The table lists 13 crystals of space group Pmm2 with their volume per atom, formation energy, density of states near the Fermi level and density. Every value comes from my PBEsol calculations in VASP 6.6.1.

| crystal | volume per atom (Å³) | formation energy (eV/atom) | DOS within 0.2 eV of the Fermi level (states/eV per atom) | density (g/cm³) |
|---|---|---|---|---|
| Sr2NbSnO6 | 13.41 | -2.610 | 0.271 | 5.978 |
| Sc2CdAuGe2 | 18.38 | -0.536 | 0.502 | 8.198 |
| ZrHfTa2Si4 | 16.53 | -0.449 | 0.420 | 9.342 |
| ZnSnS2 | 20.59 | -0.406 | 0.211 | 5.005 |
| Ti3NbSi2C2 | 13.49 | -0.323 | 0.656 | 4.872 |
| Ni3Cu3Si2 | 10.91 | -0.307 | 0.496 | 8.045 |
| GaIn2AuP4 | 22.77 | -0.079 | 0.368 | 5.653 |
| GaAg6Sn | 17.28 | -0.041 | 0.268 | 10.037 |
| CuIrWMo | 14.13 | -0.028 | 0.663 | 15.739 |
| GaInBiP | 28.18 | -0.016 | 0.118 | 6.253 |
| MnCo2Ni4Pd | 11.08 | 0.033 | 1.517 | 9.626 |
| Cd3AsP | 24.17 | 0.037 | 0.111 | 6.089 |
| Pb5C3 | 22.58 | 1.307 | 0.289 | 9.854 |

The density of states near the Fermi level ranges from 0.111 states/eV per atom for Cd3AsP up to 1.517 states/eV per atom for MnCo2Ni4Pd. Where the volume per atom is larger, the density of states near the Fermi level is mostly lower. One case that goes against this is Sc2CdAuGe2 and Sr2NbSnO6: Sc2CdAuGe2 has the larger volume per atom of the two (18.38 Å³ against 13.41 Å³), yet its density of states near the Fermi level of 0.502 states/eV per atom is higher than the 0.271 states/eV per atom of Sr2NbSnO6.